# Calculated minimum direct gap, electron affinity and ionisation energy of films with (11-20) faces that contain sulfur

We calculated the minimum direct gap, electron affinity and ionisation energy of 16 films with (11-20) faces that contain sulfur with LDA in CP2K 2026.2 and give the results in the table. Structural relaxation was done first, with PBE, and the calculations here were run on the resulting structures.

| crystal | crystal structure | film | minimum direct gap (eV) | electron affinity (eV) | ionisation energy (eV) |
|---|---|---|---|---|---|
| ZnHg4S5(11-20) | R3m | 6.2 Å | 1.0 | 4.8 | 5.9 |
| Cd4HgS5(11-20) | R3m | 8.4 Å | 1.3 | 4.8 | 6.0 |
| ZnCdHgS3(11-20) | P3m1 | 8.2 Å | 1.3 | 4.7 | 6.0 |
| In2CS(11-20) | R3m | 7.7 Å | 0.6 | 4.7 | 5.2 |
| Zn2Hg2TeSe2S(11-20) | R3m | 8.6 Å | 1.0 | 4.6 | 5.6 |
| InAgS2(11-20) | R-3m | 7.6 Å | 2.4 | 4.2 | 6.6 |
| ZnCdSeS(11-20) | P3m1 | 6.1 Å | 1.9 | 4.2 | 6.1 |
| Al4TeC2S(11-20) | – | 7 Å, S at the surface | 1.0 | 4.1 | 5.1 |
| Cd3SeS2(11-20) | P3m1 | 4.3 Å | 2.0 | 4.1 | 6.1 |
| Al2CS(11-20) | R3m | 13.8 Å | 0.8 | 4.0 | 4.8 |
| MgZnSeS(11-20) | P3m1 | 12.1 Å | 2.1 | 4.0 | 6.1 |
| ZnCd2SeS2(11-20) | P3m1 | 4.1 Å | 2.2 | 4.0 | 6.1 |
| MgPbSeS(11-20) | R3m | 8.1 Å | 1.9 | 3.6 | 5.4 |
| MgZn3SeS3(11-20) | R3m | 3.9 Å | 2.9 | 3.4 | 6.3 |
| Zn5Te2Se2S(11-20) | R3m | 4.1 Å | 2.5 | 3.4 | 5.8 |
| ZnS(11-20) | R3m | 3.8 Å | 3.0 | 3.3 | 6.3 |

The largest minimum direct gap in the set belongs to ZnS(11-20) at 3.0 eV, the smallest to In2CS(11-20) at 0.6 eV. The minimum direct gap and the ionisation energy tend to go together. A larger minimum direct gap usually comes with a higher ionisation energy. One case against the tendency: Zn5Te2Se2S(11-20) has a minimum direct gap of 2.5 eV and ZnCdSeS(11-20) one of 1.9 eV, but the ionisation energy of Zn5Te2Se2S(11-20) (5.8 eV) is lower than that of ZnCdSeS(11-20) (6.1 eV). Taking only the 3 crystals that contain carbon, the mean minimum direct gap comes to 0.8 eV, against 2.0 eV for the remaining ones.